Calculated ionisation energy, band gap and electron affinity for films that contain tellurium

Listed are 9 films that contain tellurium with their ionisation energy, band gap and electron affinity, all calculated with WC as implemented in Quantum ESPRESSO 7.5. The geometries were relaxed with PBE prior to these calculations.

```
crystal            crystal structure                    film  ionisation energy (eV)  band gap (eV)  electron affinity (eV)
PtTe2(10-10)               CdI2 type                   3.5 Å                    4.86            0.4                    4.45
SnPbTeS(010)                      Cm                   6.6 Å                    4.52            0.5                    4.06
Al2TeC(11-20)                      –  7 Å, Te at the surface                    4.72            0.8                    3.94
Al4TeSeC2(11-20)                   –  7 Å, Se at the surface                    4.97            0.9                    4.07
Bi2Sb2Te3Se3(010)                 Cm                   8.4 Å                    5.22            1.1                    4.14
Cd2HgTe3(100)                  I-4m2                   4.7 Å                    5.32            1.5                    3.84
CdPbTeSe(11-20)                  R3m                   8.7 Å                    5.14            1.6                    3.55
MgCd2Te3(11-20)                 P3m1                   9.3 Å                    5.53            1.7                    3.87
MgTe(10-10)                 wurtzite                   8.0 Å                    5.87            2.4                    3.44
```

MgTe(10-10) has the largest band gap in the table (2.4 eV), and PtTe2(10-10) has the smallest band gap (0.4 eV). In general, the ionisation energy is higher where the band gap is larger. The tendency does not hold for SnPbTeS(010) and PtTe2(10-10). With a larger band gap (0.5 eV against 0.4 eV), SnPbTeS(010) still has a lower ionisation energy (4.52 eV against 4.86 eV). The 3 crystals that contain cadmium have a mean band gap of 1.6 eV, the others one of 1.0 eV.